## Films that contain sulfur: band gap, electron affinity and ionisation energy

For 10 films that contain sulfur, the band gap, electron affinity and ionisation energy were calculated with PBE0@PBE in GPAW 26.7.0 and are given below. Before these calculations, all structures were relaxed with PBE.

```
crystal           crystal structure    film  band gap (eV)  electron affinity (eV)  ionisation energy (eV)
Mg2SO(110)                   P4/mmm   4.9 Å          5.171                   2.087                     7.3
Zn2SeS(010)                  Pmc2_1  13.7 Å          3.381                   3.424                     6.8
ZnCd2SeS2(11-20)               P3m1   8.3 Å          3.248                   3.668                     6.9
Ba4In2Te2S5(100)             P4/mbm   4.2 Å          3.243                   2.291                     5.5
CdHgS2(11-20)                   R3m   4.2 Å          3.176                   3.613                     6.8
ZnCd2Te2S(010)                   Cm   6.6 Å          3.128                   3.304                     6.4
Al2SeS(100)                  Pmn2_1   7.5 Å          2.999                   3.773                     6.8
In2SeS(100)                  Pmn2_1   4.1 Å          2.478                   3.957                     6.4
Pb5TeS4(100)                   C2/m  12.4 Å          1.968                   3.354                     5.3
HfSnS4(110)                  I4_1/a   6.6 Å          1.483                   4.955                     6.4
```

Across the table, band gap and ionisation energy largely rise together. The trend does not hold for Ba4In2Te2S5(100) compared with Al2SeS(100). With a band gap of 3.243 eV against 2.999 eV, Ba4In2Te2S5(100) still has the lower ionisation energy, 5.5 eV against 6.8 eV. Splitting the table into the 3 crystals that contain tellurium and the rest gives mean ionisation energies of 5.7 eV and 6.8 eV. ZnCd2SeS2(11-20) and Ba4In2Te2S5(100) are close in band gap, at 3.248 eV and 3.243 eV, yet their ionisation energy differs markedly, 6.9 eV for ZnCd2SeS2(11-20) and 5.5 eV for Ba4In2Te2S5(100).